Table of band gap and volume per atom for crystals that contain calcium

Included here are 11 crystals that contain calcium, each with its band gap and volume per atom. The calculations were carried out in the unnamed code at the PBEsol level.

```
crystal              band gap (eV)  volume per atom (Å³)
CaBe (P4/mmm)                  0.0                  21.1
Ca3Pb (Cu3Au type)             0.0                  31.1
CaNi2 (cubic Laves)            0.0                  14.7
Ca3GeO (Pm-3m)                 0.0                  20.4
Ca2Si (Pnma)                   0.1                  26.6
Ca3BiN (Pm-3m)                 0.3                  22.7
Ca3SbN (Pm-3m)                 0.3                  22.2
CaCdO2 (P4mm)                  1.0                  13.2
CaCu2S2 (P-3m1)                1.2                  16.5
CaSe (I4/mmm)                  1.9                  25.8
CaSe (zinc blende)             3.1                  34.4
```

Sorting by band gap does not bring the values of volume per atom into any recognisable order.